Germanium-doped crystals that contain gallium and their calculated change in volume per atom, distance to the site's neighbours and substitution energy

The following table holds 13 germanium-doped crystals that contain gallium. For each of them the change in volume per atom, distance to the site's neighbours and substitution energy were calculated with PBEsol, and the program used was the unnamed code.

| crystal | crystal structure | defect | change in volume (%) | mean distance to neighbours (Å) | substitution energy (eV) |
|---|---|---|---|---|---|
| Al2GaInN4 | Cm | Ge-doped, cell of 32 atoms | 1.4 | 1.914 | 3.68 |
| Sc4Al2GaInN8 | P2/m | Ge-doped, cell of 32 atoms | 1.2 | 2.149 | 3.07 |
| Ga2S3 | Cc | Ge-doped, cell of 30 atoms | 1.2 | 2.394 | 1.88 |
| AlGa10InAs2P10 | P1 | Ge-doped, cell of 24 atoms | 1.0 | 2.435 | 1.12 |
| GaAgTe2 | I-42d | Ge-doped, cell of 32 atoms | 0.9 | 2.732 | 1.21 |
| Ga3InP4 | Amm2 | Ge-doped, cell of 32 atoms | 0.7 | 2.452 | 1.29 |
| Al2Ga4As5N | Pm | Ge-doped, cell of 24 atoms | 0.4 | 2.428 | 0.77 |
| AlGa | Pm | Ge-doped, cell of 32 atoms | 0.3 | 2.902 | 0.24 |
| AlGa8Ni6 | R-3 | Ge-doped, cell of 30 atoms | 0.0 | 2.387 | 0.30 |
| Ti5Ga4 | P6_3/mcm | Ge-doped, cell of 36 atoms | 0.0 | 2.675 | -0.74 |
| Ti10Ga6C | P-31m | Ge-doped, cell of 51 atoms | -0.1 | 2.811 | -0.83 |
| GaAs | Pa-3 | Ge-doped, cell of 32 atoms | -0.3 | 2.462 | 0.72 |
| GaAlP2 | R3m | Ge-doped, cell of 28 atoms | -0.6 | 2.407 | 1.04 |

If we compare two crystals, the one with the larger change in volume per atom will in most cases also have the higher substitution energy. Ge-doped AlGa and Ge-doped GaAlP2 go against this. Although Ge-doped AlGa has the larger change in volume per atom of the two (0.3 % and -0.6 %), its substitution energy of 0.24 eV is lower than the 1.04 eV of Ge-doped GaAlP2. Of the crystals in the table, 4 contain indium. Their mean change in volume per atom is 1.1 %, while that of the others is 0.2 %.